Here are the static permittivity, shear modulus and lattice parameter a of 9 crystals of space group F-43m that contain fluorine, as obtained from PBE calculations with VASP.

```
crystal	static relative permittivity	shear modulus (GPa)	a (Å)
CsRbGeF6	6.8	6.1	8.99
KAgSiF6	6.9	9.8	8.38
NaTiTlF6	10.0	13.4	8.52
KNaTiF6	6.7	16.5	8.40
KNaGeF6	5.3	17.3	8.29
CsKGaAgF6	18.2	9.6	8.83
KAgGeF6	7.9	9.6	8.57
RbNaTiF6	5.9	15.5	8.51
CsRbSiF6	6.2	6.8	8.87
```

The lattice parameter a and the shear modulus tend to move in opposite directions in this table. RbNaTiF6 has a larger lattice parameter a than KAgSiF6 (8.51 Å vs. 8.38 Å), yet the shear modulus of RbNaTiF6 is higher: 15.5 GPa vs. 9.8 GPa. The lattice parameter a ranges from 8.29 Å for KNaGeF6 up to 8.99 Å for CsRbGeF6. Calculations of this kind do not show whether all of these crystals can be made, and some of them exist only on paper.